Computed gap between filled and empty levels and defect formation energy for point defects in crystals that contain aluminium

For 6 point defects in crystals that contain aluminium, the gap between filled and empty levels and defect formation energy have been calculated with PBEsol, using Quantum ESPRESSO. The results are collected in the table below.

| crystal | crystal structure | defect | gap between filled and empty levels (eV) | defect formation energy (eV) |
|---|---|---|---|---|
| Al2GaInN4 | Pm | Al vacancy (site 1 of 2), cell of 31 atoms | 0.00 | 9.0 |
| ScAlIn2O6 | R3 | Al vacancy, cell of 39 atoms | 0.00 | 12.9 |
| ScAl2InN4 | P3m1 | In vacancy, cell of 31 atoms | 0.04 | 6.1 |
| AlGa2N3 | I-4m2 | Ga vacancy, cell of 29 atoms | 0.50 | 7.6 |
| AlGa4As4P | R3m | P-on-As antisite (site 1 of 4), cell of 30 atoms | 0.80 | −0.3 |
| LiAlO2 | R-3m | O vacancy, −0.75% biaxial strain in the (0001) plane, cell of 27 atoms | 4.21 | 6.8 |

In general, the larger the gap between filled and empty levels, the lower the defect formation energy, with some exceptions. The Ga vacancy in AlGa2N3 and the In vacancy in ScAl2InN4 form an exception: the larger gap between filled and empty levels belongs to the Ga vacancy in AlGa2N3 (0.50 eV, compared with 0.04 eV), whereas its defect formation energy (7.6 eV) is higher than that of the In vacancy in ScAl2InN4 (6.1 eV). Taking separately the 3 crystals that contain indium, one obtains a mean gap between filled and empty levels of 0.01 eV. The other crystals give a mean of 1.84 eV. Each defect is taken to be neutral, and its energy refers to exchange of atoms with the pure elements.